### Density of states near the Fermi level and mean nearest-neighbour distance of single layers from calculation

Here we gather the calculated density of states near the Fermi level and mean nearest-neighbour distance of 9 single layers. Every value was obtained with r2SCAN using VASP.

| crystal | DOS within 0.2 eV of the Fermi level (states/eV per atom) | mean nearest-neighbour distance (Å) |
|---|---|---|
| NaC12 | 0.19 | 1.52 |
| TiTaSnSe6 | 0.20 | 2.55 |
| ZrTe2 | 0.23 | 2.91 |
| CuSnBi4Te8 | 0.31 | 2.96 |
| VWSe4 | 0.33 | 2.51 |
| TiSiTe | 0.36 | 2.67 |
| TaWTeS3 | 0.36 | 2.47 |
| MgGe12 | 0.39 | 2.40 |
| MoSnTe4 | 0.63 | 2.83 |

For this set of crystals, the density of states near the Fermi level and the mean nearest-neighbour distance vary largely independently of one another. CuSnBi4Te8 stands out with a mean nearest-neighbour distance of 2.96 Å, the largest in the table, while the mean nearest-neighbour distance of NaC12, at 1.52 Å, is the smallest.